For this table we took 7 crystals that contain lithium and ran rSCAN calculations in GPAW 26.7.0 to get their effective electron masses. Before any of this, the crystal structures had been relaxed with PBEsol. Unlike the other columns, the mean atomic mass needed no calculation, since the formula fixed it.

| crystal | electron mass (mₑ) | mean atomic mass (u) |
|---|---|---|
| KLiTa2O6 (R3) | 2.675 | 50 |
| LiTa2HO6 (R3) | 1.522 | 47 |
| NaLiSi4N6 (Cm) | 0.464 | 19 |
| LiGaS2 (P-3m1) | 0.395 | 35 |
| K3LiI4 (Pm-3m) | 0.382 | 79 |
| KLi3I4 (Pm-3m) | 0.324 | 71 |
| LiInO2 (I4_1/amd) | 0.306 | 38 |

Knowing the effective electron mass of a crystal in this set told us little about its mean atomic mass. Among the 3 crystals that contain oxygen, the average effective electron mass was 1.501 mₑ, against 0.391 mₑ among all the others. Looking down the effective electron mass column, KLiTa2O6 came out on top with 2.675 mₑ, while LiInO2 was at the other end with 0.306 mₑ.